For 6 crystals with the bcc structure, we calculated the lattice parameter a, shear modulus, bulk modulus and Poisson's ratio with r2SCAN, using VASP, and collect the results in the following table.

| crystal | a (Å) | shear modulus (GPa) | bulk modulus (GPa) | Poisson's ratio |
|---|---|---|---|---|
| Mn | 2.7834 | 87 | 305.77 | 0.371 |
| Co | 2.7986 | 104 | 206.14 | 0.283 |
| Ti | 3.2521 | 13 | 101.19 | 0.439 |
| As | 3.3439 | 31 | 88.58 | 0.341 |
| Sb | 3.7730 | 27 | 64.85 | 0.320 |
| Tl | 3.9147 | 6 | 31.63 | 0.407 |

Looking down the table, one sees that the shear modulus mostly runs opposite to the Poisson's ratio: crystals with a higher Poisson's ratio usually have a lower shear modulus. Mn is an exception to this trend: its Poisson's ratio is higher than that of Sb (0.371 against 0.320), yet its shear modulus is higher (87 GPa against 27 GPa). The Poisson's ratio is highest for Ti (0.439) and lowest for Co (0.283).